Table of density and effective hole mass for crystals that contain hafnium

The table below lists the density and effective hole mass of 12 crystals that contain hafnium, calculated with r2SCAN in GPAW 26.7.0.

\begin{tabular}{lrr}
\hline
crystal & density (g/cm³) & hole mass (mₑ) \\
\hline
ZrHf2TiO8 (I-42m) & 7.90 & 1.65 \\
Ba2HfTiO6 (P4/mmm) & 7.19 & 1.20 \\
HfSnO3 (cubic perovskite) & 8.18 & 0.42 \\
Hf3SiO8 (Immm) & 8.43 & 1.74 \\
Hf2SiGeO8 (C2/m) & 7.66 & 1.73 \\
KLaZrHfO6 (I-4) & 6.57 & 1.33 \\
HfO2 (Pca2\_1) & 10.46 & 1.93 \\
Hf3Ge3N8 (P-6) & 7.00 & 1.37 \\
HfTiPb2O6 (P4/mmm) & 9.25 & 0.46 \\
Zr2Hf2SeS7 (Cm) & 4.90 & 0.51 \\
Hf2SiGeO8 (Cmm2) & 7.71 & 2.09 \\
HfTi2SnO8 (Imm2) & 6.32 & 1.91 \\
\hline
\end{tabular}

HfO2 shows the highest density in the table (10.46 g/cm³), while the lowest belongs to Zr2Hf2SeS7 (4.90 g/cm³). No clear connection between the density and the effective hole mass can be seen among these crystals. For the 3 crystals in the table that contain zirconium, the mean density comes to 6.46 g/cm³. The remaining crystals have a mean of 8.02 g/cm³.